### Silicon-doped crystals and their calculated maximum gap near the Fermi level and distance to the site's neighbours

In this experiment the maximum gap near the Fermi level and distance to the site's neighbours of 13 silicon-doped crystals were computed with PBE, and VASP was used for all runs. The table collects the results.

```
crystal     crystal structure                             defect  max. gap near the Fermi level (eV)  mean distance to neighbours (Å)
Zn2PI                       –  Si-doped, sheet, cell of 36 atoms                                 1.0                            2.388
CrAl3O6                    R3         Si-doped, cell of 40 atoms                                 2.2                            1.837
AlInSbP                   R3m         Si-doped, cell of 28 atoms                                 0.3                            2.551
YAl4GaN6                   Cm         Si-doped, cell of 24 atoms                                 2.4                            1.834
GeO2                 P4_2/mnm         Si-doped, cell of 24 atoms                                 1.5                            1.830
CaCd2P2                 P-3m1         Si-doped, cell of 30 atoms                                 0.7                            2.817
AlGa2B2P5                 R3m         Si-doped, cell of 30 atoms                                 0.2                            2.327
Al3Ga2InN6                 Cm         Si-doped, cell of 24 atoms                                 1.6                            1.793
InAlN2                   P3m1         Si-doped, cell of 36 atoms                                 1.1                            1.794
BaCd2P2                 P-3m1         Si-doped, cell of 30 atoms                                 0.5                            2.688
ZrHfO4                  P-4m2         Si-doped, cell of 24 atoms                                 3.7                            1.705
Al2Ga3N5                I-4m2         Si-doped, cell of 50 atoms                                 2.4                            1.789
AlIn3O6                    R3         Si-doped, cell of 40 atoms                                 1.4                            1.858
```

As a rule, where the maximum gap near the Fermi level is larger, the distance to the site's neighbours is smaller. The maximum gap near the Fermi level of Si-doped CrAl3O6 is larger than that of Si-doped InAlN2, 2.2 eV compared with 1.1 eV, and still its distance to the site's neighbours is larger: 1.837 Å for Si-doped CrAl3O6, 1.794 Å for Si-doped InAlN2. If only the 5 crystals that contain phosphorus are taken, the mean distance to the site's neighbours is 2.554 Å. For the crystals that remain it is 1.805 Å.